Calculated cohesive energy and volume per atom for crystals that contain magnesium

The table lists cohesive energy and volume per atom for 10 crystals that contain magnesium, calculated at the AFQMC level with the unnamed plane-wave code.

```
crystal	cohesive energy (eV/atom)	volume per atom (Å³)
MgS (rock salt)	4.02	17.44
MgSe (zinc blende)	3.59	26.05
Mg2C (antifluorite)	3.41	13.37
MgSe (rock salt)	3.59	20.22
MgS (zinc blende)	3.98	22.54
MgTe (rock salt)	2.99	26.00
MgO (rock salt)	5.18	9.32
MgO (CsCl type)	4.33	9.06
MgBeC (half-Heusler)	4.06	9.95
MgO (zinc blende)	5.03	11.95
```

The cohesive energies span 2.99 eV/atom (MgTe) to 5.18 eV/atom (MgO (rock salt)). Where the cohesive energy is higher, the volume per atom is mostly smaller. The tendency does not hold for MgS (zinc blende) and Mg2C. With a higher cohesive energy (3.98 eV/atom against 3.41 eV/atom), MgS (zinc blende) still has a larger volume per atom (22.54 Å³ against 13.37 Å³). The series MgO (rock salt) 5.18 eV/atom, MgS (rock salt) 4.02 eV/atom, MgSe (rock salt) 3.59 eV/atom, MgTe 2.99 eV/atom replaces one element by the next in its group, and the cohesive energy decreases each time. A close cohesive energy, 4.02 eV/atom against 4.06 eV/atom, does not give MgS (rock salt) and MgBeC a close volume per atom, which is 17.44 Å³ against 9.95 Å³. For the 3 crystals that contain oxygen, the mean cohesive energy comes to 4.85 eV/atom, while the other crystals give 3.66 eV/atom.